Calculated maximum atomic spin moment, Fermi velocity and density of states near the Fermi level of 12 crystals that contain cobalt are given below. Method: TPSS. Program: VASP. Geometry relaxation was done separately, with PBE. Mean atomic mass is fixed by the formula and is not a calculated quantity.

| crystal | max. spin moment of an atom (μB) | mean atomic mass (u) | mean Fermi velocity (×10⁵ m/s) | DOS within 0.2 eV of the Fermi level (states/eV per atom) |
|---|---|---|---|---|
| VCo2Si (Heusler) | 1.1 | 49.22 | 2.2 | 0.71 |
| MnCo2Si (Heusler) | 3.0 | 50.22 | 5.1 | 0.31 |
| CoIr2Ru (C2/m) | 1.3 | 136.11 | 4.2 | 1.12 |
| FeCo2Pd (P4mm) | 2.8 | 70.03 | 3.5 | 0.82 |
| CrCo2Si (Heusler) | 2.1 | 49.49 | 2.2 | 0.51 |
| CoAg3 (R-3m) | 1.9 | 95.64 | 5.0 | 0.59 |
| Co3Ir (Cmmm) | 1.9 | 92.25 | 3.0 | 1.28 |
| CoNiPd2 (Cm) | 2.0 | 82.62 | 2.6 | 1.19 |
| Co2RhRu (Cm) | 1.5 | 80.46 | 2.7 | 1.27 |
| CoPdPt (P3m1) | 2.0 | 120.14 | 3.8 | 1.06 |
| CoPd2Pt (Cm) | 2.1 | 116.71 | 3.1 | 1.06 |
| AlCoRuSn (P4mm) | 0.6 | 76.42 | 5.2 | 0.30 |

Mean atomic mass and maximum atomic spin moment show no clear relation in this table. VCo2Si and CrCo2Si have nearly the same mean atomic mass (49.22 u and 49.49 u) but clearly different maximum atomic spin moments (1.1 μB and 2.1 μB). The largest maximum atomic spin moment belongs to MnCo2Si, at 3.0 μB. The smallest belongs to AlCoRuSn, at 0.6 μB.